## Films with (11-20) faces: minimum direct gap and electron affinity

This table gives minimum direct gap and electron affinity for 14 films with (11-20) faces. None of these values are measured. They come from PBEsol calculations carried out in GPAW. We took the structures as relaxed with PBE and did not relax them again.

| crystal | crystal structure | film | minimum direct gap (eV) | electron affinity (eV) |
|---|---|---|---|---|
| InGaZnO4(11-20) | R3m | 5.0 Å | 1.100 | 4.923 |
| Zn2CdTe3(11-20) | P3m1 | 8.9 Å | 1.594 | 3.713 |
| AlGaInP3(11-20) | P3m1 | 8.0 Å | 1.570 | 4.046 |
| Mg3TeSeS(11-20) | P3m1 | 8.6 Å | 2.227 | 3.593 |
| ZnCdO2(11-20) | P3m1 | 3.4 Å | 1.556 | 4.446 |
| Si2GeSn(11-20) | R3m | 6.2 Å, H-capped | 1.424 | 3.234 |
| MgBeO2(11-20) | P3m1 | 9.1 Å | 3.526 | 1.916 |
| Ga2PN(11-20) | R3m | 7.1 Å | 1.018 | 4.414 |
| SiPbC2(11-20) | R3m | 3.4 Å | 0.615 | 4.221 |
| ZnCdSe2(11-20) | P3m1 | 6.3 Å | 1.835 | 4.065 |
| GaAlP2(11-20) | R3m | 3.9 Å | 2.132 | 3.827 |
| CdSnSb2(11-20) | R3m | 4.7 Å | 0.750 | 4.120 |
| Cd2AsBr(11-20) | P3m1 | 6.7 Å | 1.096 | 4.205 |
| LiNbS3(11-20) | R3c | 6.3 Å | 1.172 | 5.015 |

Of all the crystals listed, LiNbS3(11-20) has the largest electron affinity, at 5.015 eV. The smallest value belongs to MgBeO2(11-20), at 1.916 eV. Crystals with a larger minimum direct gap mostly have a smaller electron affinity, though this is a tendency and not a strict rule. The trend does not hold for ZnCdO2(11-20) and CdSnSb2(11-20). The minimum direct gap is 1.556 eV for ZnCdO2(11-20) and 0.750 eV for CdSnSb2(11-20), while the electron affinity is 4.446 eV and 4.120 eV respectively, so the electron affinity of ZnCdO2(11-20) is larger.